### Calculated band gap, ionisation energy and electron affinity of films with (001) faces

Calculations were carried out with GPAW 26.7.0 at the HSE06@PBE level for 8 films with (001) faces. The band gap, ionisation energy and electron affinity obtained are listed below. The geometries used were obtained from a preceding relaxation with PBE.

| crystal | crystal structure | film | band gap (eV) | ionisation energy (eV) | electron affinity (eV) |
|---|---|---|---|---|---|
| PbSe(001) | rock salt | 12.4 Å | 1.40 | 4.784 | 3.4 |
| Bi2Se3(001) | Pnma | 11.4 Å | 1.85 | 5.931 | 4.1 |
| Si(001) | diamond | 9.6 Å, H-capped | 1.99 | 5.488 | 3.5 |
| AgBr(001) | rock salt | 14.6 Å | 2.10 | 6.410 | 4.3 |
| SiGe(001) | Pmma | 5.6 Å, H-capped | 2.58 | 5.649 | 3.1 |
| ZrHfO4(001) | P2_1 | 15.8 Å | 4.45 | 5.774 | 1.3 |
| Na3HF2(001) | C2/m | 19.0 Å | 4.73 | 5.441 | 0.7 |
| KI(001) | rock salt | 14.4 Å | 4.80 | 6.418 | 1.6 |

The extremes of the band gap are given by KI(001) with 4.80 eV at the upper end and by PbSe(001) with 1.40 eV at the lower end. Where the band gap is larger, the electron affinity is mostly smaller. AgBr(001) goes against this: its band gap is larger than that of PbSe(001) (2.10 eV against 1.40 eV), yet its electron affinity is larger (4.3 eV against 3.4 eV).